Results for films with (010) faces that contain indium: mean nearest-neighbour distance and band gap

For 10 films with (010) faces that contain indium, the mean nearest-neighbour distance and band gap were calculated with PBEsol. The calculations were performed with VASP 6.6.1, and the results are collected in the table.

| crystal | crystal structure | film | mean nearest-neighbour distance (Å) | band gap (eV) |
|---|---|---|---|---|
| InPb(010) | C2/m | 6.9 Å | 3.238 | 0.00 |
| MgIn2Sb(010) | Cm | 6.2 Å | 2.913 | 0.00 |
| ZrHfIn2(010) | P2_1/m | 4.1 Å | 2.875 | 0.00 |
| HfIn(010) | Pnma | 4.1 Å | 2.862 | 0.00 |
| AlInAg4Sn2(010) | – | 10 Å, Al at the surface | 2.768 | 0.00 |
| InAuPd(010) | – | 7 Å, Au at the surface | 2.726 | 0.00 |
| AlGa3InAs5(010) | Imm2 | 6.1 Å | 2.475 | 0.00 |
| Ga2InP3(010) | Imm2 | 5.9 Å | 2.373 | 0.15 |
| AlIn2N3(010) | Imm2 | 10.2 Å | 1.966 | 0.67 |
| YAl2InN4(010) | – | 12 Å, Y at the surface | 1.962 | 0.96 |

With 3.238 Å, InPb(010) has the largest mean nearest-neighbour distance of all crystals in the table, whereas the mean nearest-neighbour distance of YAl2InN4(010) is smallest, at 1.962 Å. In general, a larger band gap is accompanied by a smaller mean nearest-neighbour distance.